We ran PBE calculations in VASP 6.6.1 for 10 point defects in crystals that contain titanium. The table gives the resulting density of states near the Fermi level, maximum shift of a host atom and defect formation energy for each of them.

| crystal | crystal structure | defect | DOS within 0.4 eV of the Fermi level (states/eV per atom) | max. shift of a host atom (Å) | defect formation energy (eV) |
|---|---|---|---|---|---|
| Ba2YTi3O8 | P4/mmm | O vacancy (site 3 of 3), cell of 27 atoms | 0.341 | 0.241 | 5.297 |
| HfTi4N5 | C2/m | Ti vacancy (site 1 of 2), cell of 29 atoms | 0.315 | 0.143 | 2.623 |
| Ti2SnC | P6_3/mmc | Ti interstitial, cell of 33 atoms | 0.553 | 0.345 | 5.737 |
| TiCdNiTe4 | – | Cd vacancy, sheet, cell of 27 atoms | 0.871 | 0.479 | 0.466 |
| TiMoN | P31m | Mo interstitial, cell of 28 atoms | 0.552 | 2.018 | 7.286 |
| TiNbCo4 | F-43m | Ti vacancy, cell of 23 atoms | 1.485 | 0.257 | 2.660 |
| TiTaAl4 | Amm2 | Al vacancy (site 4 of 4), cell of 35 atoms | 0.463 | 0.121 | 2.046 |
| HfTi2N3 | I4/mmm | Hf-on-Ti antisite, cell of 30 atoms | 0.386 | 0.043 | 0.010 |
| TiWN | P3m1 | O interstitial, cell of 28 atoms | 0.463 | 0.188 | -1.586 |
| TiMoN2 | P-6m2 | Mo vacancy, cell of 35 atoms | 0.456 | 0.252 | 2.739 |

The maximum shift of a host atom is largest for the Mo interstitial in TiMoN (2.018 Å) and smallest for the Hf-on-Ti antisite in HfTi2N3 (0.043 Å). On the whole, a higher density of states near the Fermi level tends to come with a larger maximum shift of a host atom. This does not hold for the Ti vacancy in TiNbCo4 and the Mo interstitial in TiMoN. The density of states near the Fermi level of the Ti vacancy in TiNbCo4 is higher (1.485 states/eV per atom against 0.552 states/eV per atom), but its maximum shift of a host atom of 0.257 Å is smaller than the 2.018 Å of the Mo interstitial in TiMoN. The density of states near the Fermi level is almost equal for the Ti interstitial in Ti2SnC (0.553 states/eV per atom) and the Mo interstitial in TiMoN (0.552 states/eV per atom). Their maximum shift of a host atom differs clearly, with 0.345 Å against 2.018 Å. Each defect is neutral, and its energy assumes that atoms are exchanged with the pure elements.